Calculations with HSE06, run in the unnamed code, gave the density and lattice parameter a of 7 crystals of space group Pa-3, which are listed in the table.

```
crystal,density (g/cm³),a (Å)
GeN2,6.6,4.66
SnO2,7.6,5.09
PtBi2,13.4,6.73
ZnO2,5.5,4.89
SiO2,4.6,4.43
PtSb2,10.8,6.46
CdO2,6.4,5.32
```

On the whole, the lattice parameter a was larger where the density was higher, although the tendency was not strict. The tendency did not hold for GeN2 and ZnO2. Although the density of GeN2 was higher (6.6 g/cm³, compared with 5.5 g/cm³), its lattice parameter a came out smaller (4.66 Å, compared with 4.89 Å). Among the crystals in the table, 4 contain oxygen. Their mean density came to 6.0 g/cm³, while the remaining crystals averaged 10.3 g/cm³. The highest density in the table was found for PtBi2 (13.4 g/cm³), the lowest density for SiO2 (4.6 g/cm³).